# Shear modulus, band gap and bulk modulus for crystals that contain sulfur

We calculated the shear modulus, band gap and bulk modulus of 6 crystals that contain sulfur with PBE, using VASP, and the results are listed below. We list the mean atomic mass for reference. It is obtained from the formula alone.

```
crystal      structure  shear modulus (GPa)  mean atomic mass (u)  band gap (eV)  bulk modulus (GPa)
BaCd3S4          Pm-3m                   22                    75           0.00                54.3
CdS2              Pa-3                   22                    59           1.15                57.4
ZnCdHg2S4        P-42m                   19                    88           0.35                55.5
Cd2TeS           P-4m2                   14                    96           0.45                43.0
LuS        zinc blende                   14                   104           0.00                66.9
Li2Ag2SO          Immm                    9                    46           1.15                45.9
```

If you compare pairs of crystals, the one with the larger band gap mostly has the lower mean atomic mass. Compare Cd2TeS with BaCd3S4: Cd2TeS has a larger band gap (0.45 eV versus 0.00 eV), and still its mean atomic mass of 96 u is higher than the 75 u of BaCd3S4.